# Formation energy, density and volume per atom for crystals of space group R-3m

For 12 crystals of space group R-3m, I calculated the formation energy, density and volume per atom with r2SCAN, using GPAW. The values are collected below. Note that the mean atomic mass column comes from the chemical formula, not from the calculations.

| crystal | formation energy (eV/atom) | density (g/cm³) | mean atomic mass (u) | volume per atom (Å³) |
|---|---|---|---|---|
| IrPb | 0.56 | 16.86 | 199.7 | 19.7 |
| Ta5Nb | 0.11 | 14.84 | 166.3 | 18.6 |
| GaInBi2 | 0.08 | 8.86 | 150.6 | 28.2 |
| BiSb3 | 0.00 | 7.23 | 143.6 | 33.0 |
| AuBiSe2 | −0.14 | 9.61 | 141.0 | 24.4 |
| Rh3Ge2Se2 | −0.25 | 8.46 | 87.4 | 17.1 |
| TaNbP2 | −0.61 | 8.61 | 84.0 | 16.2 |
| NbWSi2 | 0.18 | 8.48 | 83.2 | 16.3 |
| CsNaCl2 | −2.11 | 3.04 | 56.7 | 30.9 |
| NaInF2 | −2.34 | 4.89 | 44.0 | 14.9 |
| Ti3Cd2O8 | −2.58 | 4.98 | 38.2 | 12.7 |
| Ca3As2O8 | −2.43 | 4.01 | 30.6 | 12.7 |

Ti3Cd2O8 shows the lowest formation energy (−2.58 eV/atom), and IrPb the highest (0.56 eV/atom). On the whole, the formation energy follows the mean atomic mass: where the mean atomic mass is higher, the formation energy is usually higher too. Compare BiSb3 with NbWSi2. The mean atomic mass is 143.6 u for BiSb3 and 83.2 u for NbWSi2, so it is higher for BiSb3, yet the formation energy of BiSb3, 0.00 eV/atom, is lower than the 0.18 eV/atom of NbWSi2. A mean formation energy of −0.02 eV/atom is found for the 3 crystals that contain bismuth, compared with −1.05 eV/atom for the remainder.